# Band gap and formation energy of crystals of three elements: calculated values

Calculations with LDA in GPAW gave the band gap and formation energy of 11 crystals of three elements, which the table reports.

```
crystal   structure  band gap (eV)  formation energy (eV/atom)
VCoS4          Cmmm          0.000                      -0.693
TiSiC2        P-6m2          0.000                       0.265
Zr3TiO8        Pmm2          2.696                      -3.703
Li2InCl5       I4/m          2.518                      -1.566
GePbTe2         R3m          0.449                      -0.210
MgZn2O3        Imm2          1.535                      -2.107
HfHg2Se4        I-4          1.008                      -0.509
TaPbSe2       P-6m2          0.000                      -0.705
Si14GeSn      P-42m          0.196                       0.037
VCoSe4         Cmmm          0.000                      -0.378
ScNbO4        P-4m2          1.866                      -3.400
```

A mean band gap of 2.032 eV is found for the 3 crystals that contain oxygen, compared with 0.521 eV for the rest. Across the table, the formation energy mostly decreases as the band gap increases. GePbTe2 and TaPbSe2 depart from this tendency. The band gap of GePbTe2 is larger (0.449 eV against 0.000 eV), but its formation energy is higher (-0.210 eV/atom against -0.705 eV/atom). With LDA, calculated band gaps tend to fall short of measured ones.